## Sheets that contain zirconium: calculated effective hole mass, minimum direct gap and ionisation energy

The following table gives calculated values for the effective hole mass, minimum direct gap and ionisation energy of 15 sheets that contain zirconium. The calculations were carried out in VASP with r2SCAN+D3(BJ).

```
crystal             form  hole mass (mₑ)  minimum direct gap (eV)  ionisation energy (eV)
Zr2Se3S     single layer             0.2                    0.964                     6.1
ZrHf2Se2S4  single layer             0.2                    1.313                     6.3
ZrHfS4      single layer             0.3                    1.544                     6.7
ZrSn3Se8    single layer             0.4                    0.548                     6.4
Zr2HfSnS8   single layer             0.4                    1.641                     6.9
ZrIN        single layer             0.3                    1.768                     6.2
ZrHf2Te2S4  single layer             0.2                    1.432                     5.8
ZrHf3Se3S5      2 layers             0.2                    1.099                     6.2
ZrHf2TiS8       3 layers             0.3                    0.932                     6.6
ZrNCl       single layer             2.2                    2.467                     6.9
ZrS2            5 layers             2.8                    1.901                     6.6
ZrHfTiS6    single layer             0.2                    1.409                     6.5
ZrMo2O8         2 layers             4.9                    3.734                     9.2
ZrBrN           3 layers             0.5                    2.227                     6.7
ZrHf2Se6        2 layers             0.2                    0.920                     5.9
```

The table suggests a connection between effective hole mass and minimum direct gap. Crystals with a larger effective hole mass usually show a larger minimum direct gap as well. The tendency does not hold for every pair. Compare ZrSn3Se8 and ZrHf2Te2S4: ZrSn3Se8 has the larger effective hole mass (0.4 mₑ against 0.2 mₑ), while its minimum direct gap is smaller (0.548 eV against 1.432 eV).

Among these crystals, the minimum direct gap is largest for ZrMo2O8 and smallest for ZrSn3Se8, with values of 3.734 eV and 0.548 eV respectively. If we separate the 5 crystals that contain selenium from the rest, we find an average minimum direct gap of 0.969 eV for this group and 1.905 eV for the remaining crystals.